Listed are 17 crystals of space group Cmm2 with their volume per atom and density, as calculated with PET-OMat-S in UPET. The column for mean atomic mass reflects the formula alone, not the calculations.

```
crystal,volume per atom (Å³),mean atomic mass (u),density (g/cm³)
NbW,17.12,138,13.4
TiTa3Mo4,16.76,122,12.1
ZrCo5IrGe6,13.80,78,9.4
NbIr2RuO8,11.28,59,8.7
MnFeCo2,11.29,57,8.4
Hf2NbVO8,12.20,52,7.1
Cu8Te3SeS4,18.46,69,6.2
ZrHfTiVO8,11.75,41,5.8
HfTiV2O8,10.99,38,5.7
In8Te6SeS,32.51,112,5.7
Al2In2Bi2AsP,30.36,101,5.5
ZnCd3Te2Se2,31.32,102,5.4
Zr2NbVO8,12.38,38,5.1
V2WO8,13.28,38,4.7
ZrSnSe2S2,25.71,72,4.7
Ti2NbVO8,11.23,31,4.5
Ca2MgCdI2N2,26.70,62,3.9
```

The volume per atom ranges from 10.99 Å³ for HfTiV2O8 to 32.51 Å³ for In8Te6SeS. Crystals with a higher mean atomic mass generally have a larger volume per atom. The tendency does not hold for NbIr2RuO8 and V2WO8: the mean atomic mass of NbIr2RuO8 is higher (59 u against 38 u), while its volume per atom is smaller (11.28 Å³ against 13.28 Å³). Down the group the volume per atom neither rises nor falls steadily: Ti2NbVO8 11.23 Å³, Zr2NbVO8 12.38 Å³, Hf2NbVO8 12.20 Å³. Such calculations leave open whether every one of these crystals can be made, and some are known only on paper.